# The net spin moment per atom, density of states near the Fermi level and work function of films that contain iron

This table holds calculated values, not measured ones: the net spin moment per atom, density of states near the Fermi level and work function of 13 films that contain iron, obtained with PBE in Quantum ESPRESSO 7.5.

<table>
<tr><th>crystal</th><th>crystal structure</th><th>film</th><th>net moment per atom (μB)</th><th>DOS within 0.2 eV of the Fermi level (states/eV per atom)</th><th>work function (eV)</th></tr>
<tr><td>LiFeO2(001)</td><td>I4_1/amd</td><td>8.4 Å</td><td>1.0</td><td>0.44</td><td>4.3</td></tr>
<tr><td>FeCoB2(100)</td><td>Pmn2_1</td><td>4.5 Å</td><td>0.4</td><td>0.63</td><td>5.0</td></tr>
<tr><td>Fe2Si(10-10)</td><td>P-3m1</td><td>13.6 Å</td><td>1.0</td><td>0.64</td><td>4.6</td></tr>
<tr><td>Fe3C2(110)</td><td>I4/mmm</td><td>8.0 Å</td><td>0.7</td><td>0.70</td><td>4.9</td></tr>
<tr><td>Fe2Co3(001)</td><td>I4/mmm</td><td>21.2 Å</td><td>2.1</td><td>0.72</td><td>4.1</td></tr>
<tr><td>CaFe2SbP(101)</td><td>–</td><td>7 Å, Sb at the surface</td><td>0.4</td><td>0.78</td><td>4.6</td></tr>
<tr><td>FeRh(110)</td><td>CsCl type</td><td>6.4 Å</td><td>2.1</td><td>0.79</td><td>4.8</td></tr>
<tr><td>SrFe2As2(101)</td><td>I4/mmm</td><td>7.5 Å</td><td>0.7</td><td>0.82</td><td>4.0</td></tr>
<tr><td>FeNi3(111)</td><td>–</td><td>8 Å, Ni at the surface</td><td>1.2</td><td>0.84</td><td>5.0</td></tr>
<tr><td>AlFe3(110)</td><td>Fm-3m</td><td>6.1 Å</td><td>1.8</td><td>0.93</td><td>4.7</td></tr>
<tr><td>Fe3Ni3Pt2(111)</td><td>–</td><td>9 Å, Ni at the surface</td><td>1.5</td><td>0.98</td><td>4.9</td></tr>
<tr><td>FeNi2(100)</td><td>I4/mmm</td><td>6.3 Å</td><td>1.4</td><td>1.00</td><td>4.3</td></tr>
<tr><td>FeNi(110)</td><td>P4/mmm</td><td>5.3 Å</td><td>1.7</td><td>1.02</td><td>4.6</td></tr>
</table>

Knowing the work function of a crystal in this table tells me little about its net spin moment per atom.